## The work function, mean nearest-neighbour distance and surface energy of films with (11-20) faces that contain carbon

Below, the work function, mean nearest-neighbour distance and surface energy of 10 films with (11-20) faces that contain carbon are shown. These values were obtained from PBE calculations in the unnamed code.

\begin{tabular}{lrrrrr}
\hline
crystal & crystal structure & film & work function (eV) & mean nearest-neighbour distance (Å) & surface energy (J/m²) \\
\hline
MoSiC2(11-20) & P3m1 & 7.8 Å & 4.56 & 1.8972 & 1.900 \\
Ga2CO(11-20) & P3m1 & 10.0 Å & 4.94 & 1.9464 & 1.014 \\
Si3GeSn2C4(11-20) & P3m1 & 5.2 Å & 4.66 & 1.9564 & 1.107 \\
Si4Ge2SnC3(11-20) & R3m & 5.3 Å & 4.47 & 2.0246 & 0.754 \\
GePb4C3(11-20) & P3m1 & 5.9 Å & 3.52 & 2.0370 & -0.504 \\
Ge2PbC(11-20) & P-6m2 & 5.9 Å & 4.05 & 2.1413 & 0.444 \\
Nb2CN(11-20) & R-3m & 4.7 Å & 3.98 & 2.1491 & 2.714 \\
ZrHfCN(11-20) & R3m & 9.8 Å & 3.19 & 2.2079 & 3.073 \\
In2CN(11-20) & R-3m & 8.4 Å & 4.49 & 2.3032 & 1.147 \\
Zr2SnC(11-20) & P6\_3/mmc & 6.8 Å & 3.29 & 2.4019 & 1.902 \\
\hline
\end{tabular}

Crystals with a larger work function mostly have a smaller mean nearest-neighbour distance. This is a tendency, not a strict rule. Against this tendency, the mean nearest-neighbour distance of In2CN(11-20) (2.3032 Å) is larger than that of GePb4C3(11-20) (2.0370 Å), although In2CN(11-20) has a larger work function (4.49 eV against 3.52 eV). At the top of the range in work function stands Ga2CO(11-20), with 4.94 eV. At the bottom stands ZrHfCN(11-20), with 3.19 eV. Of these crystals, 3 contain silicon. Their mean work function is 4.56 eV. For the others, it is 3.92 eV. For MoSiC2(11-20), the work function is 4.56 eV, and for In2CN(11-20), 4.49 eV. These are nearly the same. The mean nearest-neighbour distance values, 1.8972 Å and 2.3032 Å, are not.